**Calculated values of band gap and mean nearest-neighbour distance: crystals of space group Pm that contain nitrogen**

Calculated band gap and mean nearest-neighbour distance are given below for 8 crystals of space group Pm that contain nitrogen. All values were obtained with r2SCAN using VASP.

| crystal | band gap (eV) | mean nearest-neighbour distance (Å) |
|---|---|---|
| Si3C3N8 | 2.5 | 1.55 |
| SiGe3Sn2N8 | 1.9 | 1.83 |
| AlGa4In3N8 | 1.1 | 1.97 |
| In3BN4 | 0.5 | 1.86 |
| ZrHfTi2Mo2N6 | 0.0 | 2.11 |
| Hf3Ti2MoN6 | 0.0 | 2.14 |
| ZrHfTiRuN4 | 0.0 | 2.15 |
| GaInSb2N4 | 0.0 | 2.00 |

The mean nearest-neighbour distance and the band gap tend to move in opposite directions across the table. Compare AlGa4In3N8 and In3BN4: the band gap is larger for AlGa4In3N8 (1.1 eV as opposed to 0.5 eV), yet the mean nearest-neighbour distance of AlGa4In3N8 is larger, at 1.97 Å against 1.86 Å. Averaged over the 3 crystals that contain titanium, the band gap is 0.0 eV, compared with 1.2 eV for the others.